**Young's modulus, minimum optical phonon frequency and bulk modulus of crystals that contain silicon**

The following Young's modulus, minimum optical phonon frequency and bulk modulus values were obtained from MACE calculations with MACE-MPA-0. The set comprised 11 crystals that contain silicon.

```
crystal,structure,Young's modulus (GPa),min. optical phonon at Γ (cm⁻¹),bulk modulus (GPa)
Mo3Si4Ge2,Fmm2,381,147.03,212.66
NiSi,P2_13,176,138.11,188.40
Ti2CoNiSi2,Pmn2_1,216,118.80,175.49
Zr2TiWSi4,Pm,227,93.93,154.82
WMoSi4,P4/nmm,462,88.38,276.70
HfCo3Si4,Pm,164,83.47,173.46
CoIr3Si4,Pm,228,81.43,188.23
Ta7WSi2C6,Cm,270,56.31,267.48
Si5Sn2Pb,Cm,52,45.99,55.20
Si5Ge5Sn2,P3m1,84,37.33,69.65
Ni2PdPt3Si3,Amm2,95,26.10,158.97
```

As a rule, where the bulk modulus was higher, the Young's modulus was higher too. NiSi and Zr2TiWSi4 went against this trend. NiSi had the higher bulk modulus of the two (188.40 GPa against 154.82 GPa), yet its Young's modulus was lower: 176 GPa against 227 GPa.

The mean Young's modulus was 320 GPa among the 3 crystals that contain tungsten and 174 GPa among the rest. The upper end of the Young's modulus range was 462 GPa, for WMoSi4. The lower end was 52 GPa, for Si5Sn2Pb.